Each row holds one of 7 crystals that contain iodine, with its formation energy and elastic constant C13 as calculated by PET-OMat-S in UPET 0.3.1.

```
crystal,structure,formation energy (eV/atom),C13 (GPa)
CaZnIN,R3m,-0.6047,17.8
MnCdPI,P3m1,-0.0795,21.9
Hf2Ge2PI,P4mm,-0.5295,66.1
MnZnPI,P3m1,-0.0900,-10.1
MgZnIN,R3m,-0.2972,17.2
NaLaBiI,P4/mmm,-1.0568,10.7
BaZrPI,R3m,-1.0814,28.8
```

The table's highest formation energy belongs to MnCdPI (−0.0795 eV/atom), its lowest to BaZrPI (−1.0814 eV/atom). The formation energy and the elastic constant C13 show no clear relation in this table. The mean formation energy is −0.3306 eV/atom among the 3 crystals that contain zinc and −0.6868 eV/atom among the others.